# Results for crystals that contain boron: minimum direct gaps

The following 12 crystals that contain boron are shown with minimum direct gaps. The calculations used LDA and were run in SIESTA. The structures were relaxed with PBE+D3(BJ) before these calculations. The mean atomic mass comes from the chemical formula, not from the calculations.

```
crystal           mean atomic mass (u)  minimum direct gap (eV)
In2B4P3N3 (Amm2)                  34.0                     0.69
Al2GaBN4 (Amm2)                   23.8                     2.23
InB5N6 (P-62m)                    21.1                     3.15
ScAl2BN4 (Amm2)                   20.7                     0.78
B4AsN3 (Pmm2)                     20.0                     0.58
Al2GaB3N6 (Amm2)                  20.0                     3.29
InB7N8 (Imm2)                     18.9                     0.42
ScAl2B3N6 (Amm2)                  17.9                     1.85
BPO4 (I222)                       17.6                     6.12
B4PN3 (Pmm2)                      14.5                     1.26
AlB4N5 (Fmm2)                     14.0                     2.89
AlB7N8 (Cm)                       13.4                     1.97
```

BPO4 has the largest minimum direct gap in the table, 6.12 eV. InB7N8 has the smallest minimum direct gap, 0.42 eV. Sorting these crystals by minimum direct gap gives no clear order in mean atomic mass.